### Crystals of space group R32 that contain sulfur: band gap, lattice parameter a and formation energy

The table below lists the band gap, lattice parameter a and formation energy of 8 crystals of space group R32 that contain sulfur. I calculated all values with LDA in CP2K.

| crystal | band gap (eV) | a (Å) | formation energy (eV/atom) |
|---|---|---|---|
| Ni3S2 | 0.000 | 5.5811 | -0.566 |
| Zr3Te2S | 0.000 | 6.2938 | -1.204 |
| V3S2 | 0.000 | 5.0820 | -0.721 |
| Mg3S2 | 0.000 | 6.0846 | -0.656 |
| Al3S2 | 0.000 | 7.3851 | -0.202 |
| Zr2CdHgS6 | 0.683 | 6.5691 | -1.119 |
| AlGaS3 | 1.274 | 6.0411 | -0.974 |
| AlInS3 | 1.440 | 6.2819 | -0.953 |

Here the formation energy and the lattice parameter a appear to go their own ways. The 3 crystals that contain aluminium average 6.5694 Å in lattice parameter a. The remaining ones average 5.9221 Å.

With LDA, calculated band gaps usually come out smaller than the measured values.